The mean nearest-neighbour distance and density given here for 20 crystals that contain phosphorus are computed values. They come from PET-MAD-S 1.6 calculations carried out with UPET 0.3.1. The column for mean atomic mass needs no calculation. The formula of each crystal determines it.

```json
[
  {"crystal": "Ga3PN2", "structure": "P3m1", "mean nearest-neighbour distance (Å)": 2.03, "mean atomic mass (u)": 44.69, "density (g/cm³)": 5.308},
  {"crystal": "Al2Ga2P3N", "structure": "C2", "mean nearest-neighbour distance (Å)": 2.11, "mean atomic mass (u)": 37.54, "density (g/cm³)": 3.562},
  {"crystal": "CoP3", "structure": "Im-3", "mean nearest-neighbour distance (Å)": 2.23, "mean atomic mass (u)": 37.96, "density (g/cm³)": 4.384},
  {"crystal": "Al2GaP3", "structure": "Cc", "mean nearest-neighbour distance (Å)": 2.37, "mean atomic mass (u)": 36.10, "density (g/cm³)": 2.934},
  {"crystal": "Al7GaP8", "structure": "Pm", "mean nearest-neighbour distance (Å)": 2.37, "mean atomic mass (u)": 31.65, "density (g/cm³)": 2.556},
  {"crystal": "WP", "structure": "wurtzite", "mean nearest-neighbour distance (Å)": 2.38, "mean atomic mass (u)": 107.41, "density (g/cm³)": 10.996},
  {"crystal": "Al2GaInAsP3", "structure": "Amm2", "mean nearest-neighbour distance (Å)": 2.40, "mean atomic mass (u)": 50.79, "density (g/cm³)": 3.796},
  {"crystal": "Al5Ga2As5P2", "structure": "R3m", "mean nearest-neighbour distance (Å)": 2.42, "mean atomic mass (u)": 50.78, "density (g/cm³)": 3.802},
  {"crystal": "CdGeAsP", "structure": "I2_12_12_1", "mean nearest-neighbour distance (Å)": 2.43, "mean atomic mass (u)": 72.73, "density (g/cm³)": 5.070},
  {"crystal": "GaInAsP", "structure": "Pmm2", "mean nearest-neighbour distance (Å)": 2.46, "mean atomic mass (u)": 72.61, "density (g/cm³)": 4.981},
  {"crystal": "GaIn3AsP3", "structure": "Pmm2", "mean nearest-neighbour distance (Å)": 2.48, "mean atomic mass (u)": 72.75, "density (g/cm³)": 4.859},
  {"crystal": "YGaP2", "structure": "P-4m2", "mean nearest-neighbour distance (Å)": 2.49, "mean atomic mass (u)": 55.14, "density (g/cm³)": 3.585},
  {"crystal": "Nb2P2SeS", "structure": "Imm2", "mean nearest-neighbour distance (Å)": 2.50, "mean atomic mass (u)": 59.80, "density (g/cm³)": 5.889},
  {"crystal": "CdSnP2", "structure": "R3m", "mean nearest-neighbour distance (Å)": 2.51, "mean atomic mass (u)": 73.27, "density (g/cm³)": 4.721},
  {"crystal": "AlGaIn4As5P", "structure": "Cm", "mean nearest-neighbour distance (Å)": 2.53, "mean atomic mass (u)": 80.13, "density (g/cm³)": 5.118},
  {"crystal": "In7AsP6", "structure": "R3m", "mean nearest-neighbour distance (Å)": 2.56, "mean atomic mass (u)": 76.04, "density (g/cm³)": 4.839},
  {"crystal": "Ga2In4Sb3P3", "structure": "P3m1", "mean nearest-neighbour distance (Å)": 2.58, "mean atomic mass (u)": 88.08, "density (g/cm³)": 5.178},
  {"crystal": "In3As2P", "structure": "C222", "mean nearest-neighbour distance (Å)": 2.59, "mean atomic mass (u)": 87.55, "density (g/cm³)": 5.289},
  {"crystal": "GaIn2SbP2", "structure": "I4mm", "mean nearest-neighbour distance (Å)": 2.62, "mean atomic mass (u)": 80.51, "density (g/cm³)": 6.023},
  {"crystal": "Ca2PCl", "structure": "P3m1", "mean nearest-neighbour distance (Å)": 2.80, "mean atomic mass (u)": 36.65, "density (g/cm³)": 2.128}
]
```

The density of WP is the highest in this set, at 10.996 g/cm³. At the other end, Ca2PCl has a density of 2.128 g/cm³. Sorting by density roughly sorts the crystals by mean atomic mass as well. Where the density is higher, the mean atomic mass is usually higher. The trend does not hold for Ga3PN2 and CdSnP2. Ga3PN2 has a higher density than CdSnP2 (5.308 g/cm³ and 4.721 g/cm³). Its mean atomic mass of 44.69 u is still lower than the 73.27 u of CdSnP2. The volume per atom is 25.770 Å³ in CdSnP2 and 13.981 Å³ in Ga3PN2. This explains why CdSnP2 is the less dense of the two despite its heavier atoms. Density is the ratio of mean atomic mass to volume per atom, and the volume term dominates here. The mean density is 3.628 g/cm³ for the 6 crystals that contain aluminium. It is 5.232 g/cm³ for all other crystals listed. Compare Ga3PN2 and In3As2P. Their densities are 5.308 g/cm³ and 5.289 g/cm³, nearly equal. Their mean atomic masses are 44.69 u and 87.55 u, clearly different.